The band gaps of crystals of four elements

For 6 crystals of four elements we have calculated the band gaps with BLYP, using Quantum ESPRESSO, and the results are collected in the following table. A word on the structures: they were relaxed with LDA before the calculations reported here. Unlike the other columns, the mean atomic mass is not calculated but follows from the formula alone.

```
crystal	band gap (eV)	mean atomic mass (u)
Hg6Te3SeS2 (Cm)	0.000	144.12
Cd6Te3SeS2 (Cm)	0.547	100.03
Zn6Te3SeS2 (Cm)	1.099	76.51
RbNaPb2Cl6 (P4/mmm)	1.570	73.56
Mg6Te3SeS2 (Cm)	2.301	55.98
Na2TaNbO6 (R3)	2.855	41.58
```

The band gap spans a range from 0.000 eV for Hg6Te3SeS2 up to 2.855 eV for Na2TaNbO6. The crystal that stands first by mean atomic mass stands last by band gap, and so on through the whole table without exception. Along the series Zn6Te3SeS2 1.099 eV, Cd6Te3SeS2 0.547 eV, Hg6Te3SeS2 0.000 eV, in which a single element moves down its group, the band gap goes down with every step. The band gaps here come from BLYP, which usually gives values smaller than measured ones.